The table below lists the calculated formation energy, volume per atom and density of states near the Fermi level of 9 crystals that contain niobium. All values were obtained with PBE+D3(BJ) in VASP 6.6.1.

\begin{tabular}{lrrrr}
\hline
crystal & structure & formation energy (eV/atom) & volume per atom (Å³) & DOS within 0.2 eV of the Fermi level (states/eV per atom) \\
\hline
NbVO4 & P-6m2 & -2.11 & 11.4 & 0.5 \\
TaNbS4 & Cm & -1.17 & 18.6 & 0.8 \\
ZrHfNbSe6 & P3m1 & -1.14 & 23.0 & 0.3 \\
NbPF & P-6m2 & -0.99 & 15.4 & 0.4 \\
TaNbSe2S2 & C2/m & -0.97 & 20.3 & 0.5 \\
HfNbTe2Se2 & P3m1 & -0.76 & 24.8 & 0.7 \\
NbGaSe2S2 & P2/m & -0.64 & 21.0 & 0.3 \\
NbBiSe2S2 & P3m1 & -0.44 & 22.2 & 0.8 \\
NbSnTe4 & P3m1 & -0.19 & 28.2 & 0.8 \\
\hline
\end{tabular}

The volume per atom and the formation energy largely move together, so a larger volume per atom mostly comes with a higher formation energy. Compare ZrHfNbSe6 with TaNbSe2S2. The volume per atom is larger for ZrHfNbSe6 (23.0 Å³ against 20.3 Å³), but the formation energy of ZrHfNbSe6 is lower (-1.14 eV/atom against -0.97 eV/atom).